### Computed band gaps of crystals of space group Cm

Here we list band gaps for 13 crystals of space group Cm. The calculations used r2SCAN+D4 and were run in VASP 6.6.1. The structures used here come from an earlier relaxation with PBE+D3(BJ). The mean atomic mass is not a calculated result. It follows from the formula.

\begin{tabular}{lrr}
\hline
crystal & band gap (eV) & mean atomic mass (u) \\
\hline
Sb4TeSe3S2 & 0.351 & 91.57 \\
BiSb3Te3SeS2 & 0.680 & 110.02 \\
As2P5I3 & 0.000 & 68.54 \\
Bi2I5Br & 2.525 & 141.55 \\
In4Se3S & 0.798 & 91.03 \\
InSb3Te3Se3 & 0.152 & 109.98 \\
BiSbTe3 & 0.265 & 142.71 \\
Bi3Sb3Te6SeS2 & 0.226 & 126.73 \\
Bi5SbTe5Se4 & 0.317 & 141.37 \\
In3TeSeS & 0.795 & 97.18 \\
Bi3Sb3Te6Se2S & 0.197 & 129.85 \\
Sb4Te3S3 & 0.373 & 96.60 \\
AlInTe3 & 0.000 & 104.92 \\
\hline
\end{tabular}

In this table, the band gap says little about the mean atomic mass. Of the crystals listed, 10 contain tellurium. On average their band gap is 0.336 eV. The other crystals average 1.108 eV.